Table of minimum direct gaps, calculated with WC in SIESTA, covering 18 crystals of space group Amm2. Geometries: taken from a prior relaxation with r2SCAN. Mean atomic mass comes straight from the formula, not from the calculations.

\begin{tabular}{lrr}
\hline
crystal & mean atomic mass (u) & minimum direct gap (eV) \\
\hline
TaPb2BiO6 & 90.0 & 1.943 \\
HfPbO3 & 86.7 & 2.764 \\
Ba2TaBiO6 & 76.1 & 1.019 \\
TaSn2BiO6 & 72.3 & 2.300 \\
KHf2BiO6 & 70.1 & 3.837 \\
PbZrO3 & 69.3 & 2.809 \\
Sr2TaBiO6 & 66.1 & 3.573 \\
ScNbPb2O6 & 64.8 & 2.733 \\
KLaHf2O6 & 63.1 & 3.653 \\
PbTiO3 & 60.6 & 2.364 \\
KHf2AsO6 & 56.7 & 3.606 \\
SiPbO3 & 56.7 & 1.308 \\
KHf2AlO6 & 51.9 & 3.000 \\
Sr2HfTiO6 & 49.8 & 2.861 \\
MgZn2CdS4 & 49.5 & 1.932 \\
Zr2HfGeO8 & 46.8 & 2.546 \\
Zr2HfSiO8 & 43.1 & 3.558 \\
Li8GeSnO8 & 20.8 & 3.282 \\
\hline
\end{tabular}

In this table the mean atomic mass and the minimum direct gap show no clear relation. Mean minimum direct gap: 3.524 eV for the 4 crystals that contain potassium, 2.499 eV for the rest. Range of minimum direct gap: from 1.019 eV for Ba2TaBiO6 up to 3.837 eV for KHf2BiO6.